**Calculated maximum shift of a host atom and outward shift of the neighbours of point defects in crystals that contain silicon**

This table gives the maximum shift of a host atom and outward shift of the neighbours of 19 point defects in crystals that contain silicon. The figures were calculated, using PET-OMat-S within UPET 0.3.1.

```
crystal    crystal structure                                                                                defect  max. shift of a host atom (Å)  mean outward shift of neighbours (Å)
SiGe                    Imm2                                     Ge-on-Si antisite (site 5 of 5), cell of 30 atoms                           0.05                                   0.0
Ge2SiN4                  R3m                                     Si-on-Ge antisite (4-fold site), cell of 28 atoms                           0.08                                  -0.1
HfSi                    Pnma                                                          Si vacancy, cell of 31 atoms                           0.09                                   0.0
MoSiGe                  I4mm                                                          Mo vacancy, cell of 26 atoms                           0.11                                   0.0
PtIrSi2               Pmc2_1                            Si vacancy (next to 4 Ir, 2 Pt and 2 Si), cell of 31 atoms                           0.13                                   0.0
TaSiC2                P6_3mc                                                   Ta-on-Si antisite, cell of 32 atoms                           0.14                                   0.1
Si2PbC3                 P3m1                                             C vacancy (site 4 of 6), cell of 35 atoms                           0.14                                   0.1
CoCu2SiS4              I-42m                                                          Si vacancy, cell of 31 atoms                           0.15                                   0.1
NiSi                    Pnma                                                          Ni vacancy, cell of 31 atoms                           0.17                                   0.0
RhSi                   P2_13                                                          Rh vacancy, cell of 31 atoms                           0.17                                   0.0
NaSi2N3               Cmc2_1                                                          Na vacancy, cell of 35 atoms                           0.17                                   0.0
ZnSiN2                  R-3m                                                          Si vacancy, cell of 27 atoms                           0.23                                   0.2
ZrNiRuSi2              I-4m2                                                          Ru vacancy, cell of 24 atoms                           0.24                                  -0.2
Si5Ge3                 P-43m                                  Si vacancy (next to 3 Ge and 1 Si), cell of 31 atoms                           0.27                                  -0.2
Si6Ge5C                   Cm                                            Si vacancy (site 3 of 4), cell of 35 atoms                           0.62                                  -0.3
Si7C                      Cm  Si vacancy (site 6 of 7), −0.75% biaxial strain in the (001) plane, cell of 31 atoms                           0.63                                   0.1
WMoSi4C6                P3m1                                             C vacancy (site 2 of 6), cell of 47 atoms                           0.64                                   0.2
Mg2SiGeO6                 Cm                                            Mg vacancy (4-fold site), cell of 29 atoms                           0.73                                  -0.2
SiS2                   I-42d                                                          Si vacancy, cell of 23 atoms                           0.86                                  -0.5
```

Of the crystals listed, the Si vacancy in SiS2 has the largest maximum shift of a host atom (0.86 Å) and the Ge-on-Si antisite in SiGe the smallest (0.05 Å). Across the table, the maximum shift of a host atom does not follow the outward shift of the neighbours in any clear way.